### Table of density and mean nearest-neighbour distance for crystals of space group P4/mmm

This table contains calculated density and mean nearest-neighbour distance for 19 crystals of space group P4/mmm. Method: PET-OMat-S. Code: UPET 0.3.1. Mean atomic masses are derived from the formulas, not from the calculations.

| crystal | mean atomic mass (u) | density (g/cm³) | mean nearest-neighbour distance (Å) |
|---|---|---|---|
| YAl7N8 | 24 | 4.27 | 1.981 |
| Mg2InTlH6 | 37 | 4.78 | 2.169 |
| Ba2VPO6 | 45 | 5.90 | 2.041 |
| BaCaNb2O6 | 46 | 5.53 | 2.204 |
| Mn3Fe2Ni5 | 57 | 7.90 | 2.493 |
| Ba2RuSnO6 | 59 | 6.98 | 2.216 |
| Al3NiAg2 | 59 | 6.51 | 2.668 |
| La2AlBiO6 | 61 | 6.99 | 2.139 |
| La2TiBiO6 | 63 | 6.91 | 2.187 |
| VAl2Fe4W | 64 | 8.81 | 2.495 |
| Ti2CuRh | 66 | 7.39 | 2.669 |
| TiTaSi2 | 71 | 7.03 | 2.560 |
| TiVCo4Sn2 | 71 | 8.57 | 2.613 |
| MnCuPb2O4 | 75 | 8.11 | 2.084 |
| CdPbO2 | 88 | 9.10 | 2.512 |
| Ti2TaAlRu4 | 88 | 9.97 | 2.674 |
| Fe6AuPt | 91 | 11.46 | 2.633 |
| TaNbW2 | 160 | 15.57 | 2.811 |
| InPt5As | 166 | 16.42 | 2.632 |

No crystal in the table exceeds TaNbW2 in mean nearest-neighbour distance (2.811 Å), and none falls below YAl7N8 (1.981 Å). The table shows a broad positive relation between mean nearest-neighbour distance and mean atomic mass: a larger mean nearest-neighbour distance usually accompanies a higher mean atomic mass. An exception is Al3NiAg2: its mean nearest-neighbour distance is larger than that of MnCuPb2O4 (2.668 Å against 2.084 Å), yet its mean atomic mass is lower (59 u against 75 u). Similar mean nearest-neighbour distance does not imply similar mean atomic mass: TiVCo4Sn2 and InPt5As have values of mean nearest-neighbour distance of 2.613 Å and 2.632 Å, yet values of mean atomic mass of 71 u and 166 u.